The table lists density and band gap for 13 crystals of space group Cm that contain sulfur, calculated at the r2SCAN+D3(BJ) level with VASP. The mean atomic mass comes straight from the formula. It is not an output of the calculations.

| crystal | density (g/cm³) | band gap (eV) | mean atomic mass (u) |
|---|---|---|---|
| TaNbS4 | 5.7 | 0.0 | 67.02 |
| ZrHf2Te3Se2S | 6.8 | 0.0 | 113.45 |
| HfPt2TeS5 | 7.4 | 0.0 | 95.17 |
| As2Te2S | 5.4 | 0.3 | 87.42 |
| ZrSn3S8 | 4.2 | 0.6 | 58.65 |
| NbPS4 | 3.8 | 0.8 | 42.02 |
| W3TeSe2S3 | 8.6 | 0.9 | 103.69 |
| Zr2SeS3 | 4.2 | 1.0 | 59.60 |
| W3MoTeS7 | 7.3 | 1.0 | 83.29 |
| Ga2In2Se3S | 5.1 | 1.1 | 79.76 |
| BiSbS4 | 5.3 | 1.3 | 76.50 |
| Ga8Te2Se3S3 | 4.8 | 1.3 | 71.63 |
| Bi6Te3SeS5 | 7.1 | 1.4 | 125.06 |

In this set, W3TeSe2S3 has the highest density: 8.6 g/cm³. NbPS4 lies at the other end, with 3.8 g/cm³. Now compare mean atomic mass and density. Crystals with a higher mean atomic mass mostly have a higher density as well. This is a tendency, not a strict rule. The trend does not hold for every pair. Compare Ga2In2Se3S with TaNbS4. The mean atomic mass of Ga2In2Se3S is 79.76 u, that of TaNbS4 is 67.02 u. But the density of Ga2In2Se3S is lower, at 5.1 g/cm³ against 5.7 g/cm³. Ga2In2Se3S is less dense than TaNbS4, even though its atoms are heavier. The reason is that they take up more room: 26.14 Å³ per atom against 19.42 Å³. Split the table in two. The 7 crystals that contain tellurium have a mean density of 6.8 g/cm³. The others have a mean of 4.7 g/cm³.